**Table of elastic constant C11 and formation energy for crystals that contain potassium**

This table reports the elastic constant C11 and formation energy of 12 crystals that contain potassium, calculated with PBE using VASP 6.6.1.

\begin{tabular}{lrr}
\hline
crystal & C11 (GPa) & formation energy (eV/atom) \\
\hline
RbKAu2 (Heusler) & 23.16 & -0.28 \\
K5Sr2P3 (I4/mmm) & 36.07 & -0.50 \\
K2ReI6 (Fm-3m) & 12.87 & -0.75 \\
KNaHI (P4mm) & 25.74 & -0.77 \\
K2Ca2SbAs (P4mm) & 41.07 & -0.82 \\
KHgCl3 (cubic perovskite) & 46.93 & -1.11 \\
K2InAgCl6 (Fm-3m) & 42.50 & -1.34 \\
K2AlAgCl6 (Fm-3m) & 43.50 & -1.50 \\
KLuS2 (R-3m) & 96.51 & -1.84 \\
KNiF3 (cubic perovskite) & 130.06 & -2.22 \\
KAgSiF6 (F-43m) & 57.63 & -2.65 \\
K2NaCrF6 (Fm-3m) & 86.91 & -2.84 \\
\hline
\end{tabular}

There is a general tendency for the elastic constant C11 to be lower where the formation energy is higher. One deviation concerns KLuS2 and KAgSiF6, where the formation energy is higher for KLuS2 (-1.84 eV/atom, compared with -2.65 eV/atom for KAgSiF6) but the elastic constant C11 of KLuS2 (96.51 GPa) is higher than that of KAgSiF6 (57.63 GPa). Of all entries, K2NaCrF6 has the lowest formation energy at -2.84 eV/atom, whereas RbKAu2 reaches -0.28 eV/atom, the highest formation energy listed.

It should be kept in mind that such calculations do not tell whether every one of these crystals can be made. Several exist only on paper.